The minimum direct gap and lattice parameter a shown for the following 6 crystals of space group I-4m2 that contain tellurium were obtained by calculation, with r2SCAN as the method and GPAW 26.7.0 as the code.

| crystal | minimum direct gap (eV) | a (Å) |
|---|---|---|
| Zn3Te2Se | 1.63 | 4.22 |
| Zn2HgTe2Se | 0.68 | 4.31 |
| ZnCd2Te3 | 1.29 | 4.51 |
| Cd3Te2Se | 1.01 | 4.54 |
| Cd2HgTe2Se | 0.42 | 4.55 |
| Sc2GeTe4 | 0.51 | 5.90 |

As a rule, the minimum direct gap is smaller where the lattice parameter a is larger, though the trend is not strict. The trend does not hold for ZnCd2Te3 and Zn2HgTe2Se. Although ZnCd2Te3 has a larger lattice parameter a (4.51 Å versus 4.31 Å), its minimum direct gap is larger, at 1.29 eV compared with 0.68 eV. For Cd3Te2Se and Cd2HgTe2Se, the lattice parameter a is almost the same (4.54 Å against 4.55 Å), whereas the minimum direct gap differs clearly (1.01 eV against 0.42 eV). The largest lattice parameter a in the table belongs to Sc2GeTe4, at 5.90 Å, and the smallest to Zn3Te2Se, at 4.22 Å.